The table lists the band gap, density, formation energy and mean nearest-neighbour distance of 15 crystals that contain strontium, calculated with r2SCAN in VASP 6.6.1.

| crystal | structure | band gap (eV) | density (g/cm³) | formation energy (eV/atom) | mean nearest-neighbour distance (Å) |
|---|---|---|---|---|---|
| SrMoS4 | I4_1/a | 1.03 | 3.283 | -1.13 | 2.34 |
| SrSe2C2N2 | C2/c | 3.73 | 3.381 | -0.47 | 1.57 |
| Ba3SrS6 | Imm2 | 1.69 | 4.101 | -1.92 | 2.68 |
| SrTe | rock salt | 2.15 | 4.728 | -2.04 | 3.36 |
| Sr2ZrHfP4 | P-1 | 0.00 | 5.211 | -1.23 | 2.74 |
| SrAu2SiS4 | I222 | 1.35 | 5.561 | -0.95 | 2.31 |
| Sr2SnO4 | Cmce | 3.62 | 5.681 | -2.68 | 2.16 |
| Sr2ZrSnO6 | Fm-3m | 4.98 | 5.766 | -3.06 | 2.22 |
| SrCa3In2Pd4 | P1 | 0.00 | 6.037 | -0.75 | 2.87 |
| Sr2ZrHfO6 | I4/m | 4.39 | 6.527 | -3.69 | 2.18 |
| SrHfSb2 | R-3m | 0.00 | 7.034 | -0.92 | 3.03 |
| SrPd2AsP | I4mm | 0.00 | 7.191 | -0.87 | 2.60 |
| Sr2Au2AsP | P-6m2 | 0.00 | 7.782 | -1.06 | 2.80 |
| SrPb2TeO6 | Fm-3m | 2.65 | 7.899 | -1.65 | 2.17 |
| Sr2Au3PdGe4 | C222 | 0.00 | 9.185 | -0.58 | 2.74 |

The mean nearest-neighbour distance peaks at 3.36 Å for SrTe and bottoms out at 1.57 Å for SrSe2C2N2. A larger band gap tends to go with a smaller mean nearest-neighbour distance. SrTe and SrPd2AsP go against this tendency: SrTe has the larger band gap (2.15 eV against 0.00 eV), yet its mean nearest-neighbour distance is larger (3.36 Å against 2.60 Å).